## Crystals that contain scandium and their calculated minimum optical phonon frequency, maximum zone-centre phonon frequency without LO shift, formation energy and density

The table below lists the minimum optical phonon frequency, maximum zone-centre phonon frequency without LO shift, formation energy and density of 10 crystals that contain scandium, which we calculate with SevenNet-l3i5+D3(BJ) in SevenNet.

| crystal | structure | min. optical phonon at Γ (cm⁻¹) | max. phonon at Γ, no LO shift (cm⁻¹) | formation energy (eV/atom) | density (g/cm³) |
|---|---|---|---|---|---|
| ScGa2InO6 | R3 | 145 | 625.2 | -2.2428 | 5.95 |
| LaScO3 | P3m1 | 124 | 562.9 | -3.4285 | 5.58 |
| ScAl2InN4 | P4mm | -175 | 795.0 | -1.0359 | 5.43 |
| LaYSc2O6 | R32 | -141 | 682.1 | -3.5734 | 5.31 |
| ScNbO4 | P-4m2 | -160 | 647.6 | -2.9066 | 5.25 |
| Sc4InN5 | I4/mmm | 108 | 593.9 | -1.6516 | 5.24 |
| ScAlGa2N4 | P-42m | 172 | 702.6 | -1.0574 | 4.65 |
| YScAl2N4 | P4mm | -258 | 828.6 | -1.4627 | 4.63 |
| ScAlO3 | R32 | 202 | 684.9 | -3.2770 | 3.93 |
| Sc2O3 | R3m | 126 | 609.7 | -3.4916 | 3.73 |

- The density is highest for ScGa2InO6, at 5.95 g/cm³, and lowest for Sc2O3, at 3.73 g/cm³.
- The table shows no clear relation between the maximum zone-centre phonon frequency without LO shift and the density.
- Although LaYSc2O6 and ScAlO3 share almost the same maximum zone-centre phonon frequency without LO shift (682.1 cm⁻¹ and 684.9 cm⁻¹), their density is clearly different, 5.31 g/cm³ and 3.93 g/cm³.

A negative value in this table stands for an imaginary frequency, and it indicates that the structure does not remain stable in this form.